Computed band gaps for a set of crystals that contain oxygen

For 8 crystals that contain oxygen, the band gaps listed here were calculated with LDA, using SIESTA 5.4.2. Prior to the calculations, PBEsol was used to relax the crystal structures. Only the mean atomic mass was not calculated, since it follows directly from the formula.

| crystal | mean atomic mass (u) | band gap (eV) |
|---|---|---|
| Cr2NiO4 (spinel) | 32.4 | 0.0 |
| TiSiO4 (P2) | 23.3 | 3.6 |
| NbVO4 (Cmmm) | 34.6 | 0.0 |
| MgZnO2 (R3m) | 30.4 | 1.6 |
| SiGeO4 (Pmn2_1) | 27.5 | 2.6 |
| Mg2SiSnO6 (Cc) | 29.1 | 2.4 |
| Ba2TiNbO6 (P-3m1) | 51.1 | 0.0 |
| InFe4AgO8 (F-43m) | 41.0 | 0.0 |

Crystals with a larger band gap mostly have a lower mean atomic mass. Averaged over the 3 crystals that contain silicon, the band gap comes to 2.9 eV, while the others average 0.3 eV.

It should be kept in mind that calculations like these say nothing about whether each crystal can be made, and some are known only on paper.